For this table we took 11 crystals of space group C2/m and ran PBEsol calculations in the unnamed plane-wave code to get their density and volume per atom. The mean atomic mass in the table was not a calculated result. It followed directly from the formula.

```
crystal   density (g/cm³)  volume per atom (Å³)  mean atomic mass (u)
AlCl3                 2.3                 24.19                 33.33
C                     2.1                  9.50                 12.01
SbS2NF6               3.0                 17.67                 31.39
FeGe                  8.1                 13.16                 64.24
NaHF2                 2.1                 11.97                 15.50
Na2CO3                2.6                 11.43                 17.66
AuBi                 12.8                 26.31                202.97
Mg2C3                 2.6                 10.79                 16.93
La2Y4O9               6.1                 14.16                 51.83
HgC2S2N2              3.7                 20.54                 45.25
W                    18.2                 16.73                183.84
```

The largest volume per atom in the table belonged to AuBi (26.31 Å³), and the smallest volume per atom belonged to C (9.50 Å³). When we lined up mean atomic mass against volume per atom, the crystals with a higher mean atomic mass mostly had a larger volume per atom too, though not in every case. One exception was FeGe against AlCl3. FeGe had the higher mean atomic mass (64.24 u against 33.33 u), yet its volume per atom was smaller, 13.16 Å³ against 24.19 Å³.